Here are 16 crystals that contain aluminium, each with its formation energy and maximum zone-centre phonon frequency without LO shift. None of these numbers is measured. They come from optB88-vdW calculations that I ran in VASP.

| crystal | formation energy (eV/atom) | max. phonon at Γ, no LO shift (cm⁻¹) |
|---|---|---|
| HfAlPd (half-Heusler) | -0.536 | 234.19 |
| HfAlAu (half-Heusler) | -0.557 | 247.64 |
| HfAlCu (half-Heusler) | -0.291 | 282.60 |
| TiNbAl2 (Heusler) | -0.153 | 289.68 |
| Al2CoPt (Heusler) | -0.777 | 314.22 |
| Al2Co (antifluorite) | -0.377 | 316.93 |
| Al3NiAg2 (P4/mmm) | -0.225 | 319.78 |
| Al3NiCu2 (P4/mmm) | -0.341 | 329.57 |
| Al2CoNi (Heusler) | -0.616 | 336.85 |
| AlFe (CsCl type) | -0.371 | 338.29 |
| MnAlCoSi (F-43m) | -0.403 | 359.34 |
| Al3Co2 (P-3m1) | -0.497 | 375.24 |
| Li2TiAl (Heusler) | 0.037 | 456.58 |
| Al4PN3 (P-43m) | -1.167 | 578.68 |
| YAlO3 (cubic perovskite) | -3.596 | 781.14 |
| AlSiPbH (P3m1) | 0.187 | 1349.32 |

The maximum zone-centre phonon frequencies without LO shift range from 234.19 cm⁻¹ for HfAlPd up to 1349.32 cm⁻¹ for AlSiPbH. Knowing the maximum zone-centre phonon frequency without LO shift of a crystal in this table does not help much in guessing its formation energy.